### A table of Fermi velocity and density of states at the Fermi level for crystals that contain tungsten

We report the Fermi velocity and density of states at the Fermi level of 6 crystals that contain tungsten, calculated at the PBE level with Elk. All structures had previously been relaxed at the PBEsol level. The mean atomic mass is not a calculated result but follows from the formula.

| crystal | mean Fermi velocity (×10⁵ m/s) | DOS at the Fermi level (states/eV per atom) | mean atomic mass (u) |
|---|---|---|---|
| VW (Cmmm) | 5.0 | 0.9 | 117.4 |
| TaWC2 (P3m1) | 3.7 | 0.6 | 97.2 |
| TiAlW (P-6m2) | 5.1 | 0.4 | 86.2 |
| WMoC2 (P3m1) | 3.4 | 0.3 | 76.0 |
| VWC2 (P-6m2) | 4.9 | 0.5 | 64.7 |
| LiWO2 (R-3m) | 8.2 | 0.2 | 55.7 |

- Among all entries, VW has the highest density of states at the Fermi level at 0.9 states/eV per atom, while LiWO2 has the lowest at 0.2 states/eV per atom.
- Where the density of states at the Fermi level is higher, the mean atomic mass is usually higher too.
- This does not hold for VWC2 and TiAlW: VWC2 has the higher density of states at the Fermi level (0.5 states/eV per atom against 0.4 states/eV per atom), but its mean atomic mass is lower (64.7 u against 86.2 u).